## Calculated density of states near the Fermi level, maximum atomic spin moment and degree of spin polarisation near the Fermi level of crystals of space group P-3m1

Using r2SCAN calculations run in VASP, the density of states near the Fermi level, maximum atomic spin moment and degree of spin polarisation near the Fermi level were determined for 12 crystals of space group P-3m1. The results are shown below. The crystal structures were not relaxed with the method used for the properties but, in a preceding step, with PBE.

| crystal | DOS within 0.2 eV of the Fermi level (states/eV per atom) | max. spin moment of an atom (μB) | degree of spin polarisation (%) |
|---|---|---|---|
| NiPd | 1.59 | 0.896 | 78.4 |
| CoPd | 0.77 | 2.047 | 64.1 |
| Fe5Co | 0.77 | 2.747 | 65.7 |
| Fe2Si | 0.76 | 2.686 | 23.2 |
| NiCu3Pt2 | 0.60 | 1.006 | 44.4 |
| Na2VF6 | 0.58 | 0.992 | 100.0 |
| VMnAs2 | 0.55 | 3.404 | 27.8 |
| TiMnP2 | 0.52 | 3.102 | 6.7 |
| Cs2MnAuCl6 | 0.45 | 4.351 | 98.3 |
| MnCrSb2 | 0.41 | 3.674 | 23.0 |
| Rb2MnAuCl6 | 0.40 | 4.327 | 97.1 |
| CrAuTe2 | 0.34 | 3.566 | 35.0 |

Among all entries, the highest density of states near the Fermi level is found for NiPd and the lowest density of states near the Fermi level for CrAuTe2, with values of 1.59 states/eV per atom and 0.34 states/eV per atom respectively. In these crystals, a larger maximum atomic spin moment generally goes along with a lower density of states near the Fermi level. The trend does not hold for every pair. For Fe5Co the maximum atomic spin moment is 2.747 μB, larger than the 0.992 μB of Na2VF6, but the density of states near the Fermi level of Fe5Co is 0.77 states/eV per atom, which is higher than the 0.58 states/eV per atom found for Na2VF6.